**Densities of states near the Fermi level of crystals of space group Fm-3m**

Quantum ESPRESSO 7.5 calculations with AM05 gave the densities of states near the Fermi level of the 6 crystals of space group Fm-3m set out in the table. The column of mean atomic mass comes from the chemical formula, not from the calculations.

| crystal | mean atomic mass (u) | DOS within 0.2 eV of the Fermi level (states/eV per atom) |
|---|---|---|
| AgW3 | 164.85 | 1.178 |
| CoW3 | 152.61 | 1.118 |
| FeW3 | 151.84 | 0.630 |
| Sr2VReS6 | 60.48 | 0.529 |
| BaSrRu2O6 | 52.31 | 0.678 |
| Sr2VReO6 | 50.84 | 0.408 |

Of the crystals listed, AgW3 has the highest density of states near the Fermi level, at 1.178 states/eV per atom, whilst Sr2VReO6 has the lowest, at 0.408 states/eV per atom. Taken across the table, the crystals with the higher mean atomic mass mostly show the higher density of states near the Fermi level too. FeW3 goes against this: its mean atomic mass is higher than that of BaSrRu2O6 (151.84 u against 52.31 u), yet its density of states near the Fermi level is lower (0.630 states/eV per atom against 0.678 states/eV per atom). Splitting the table, the 3 crystals that contain tungsten average 0.975 states/eV per atom in density of states near the Fermi level, and the rest average 0.538 states/eV per atom. Although the mean atomic mass of CoW3 (152.61 u) is close to that of FeW3 (151.84 u), the density of states near the Fermi level is quite different, 1.118 states/eV per atom for CoW3 and 0.630 states/eV per atom for FeW3.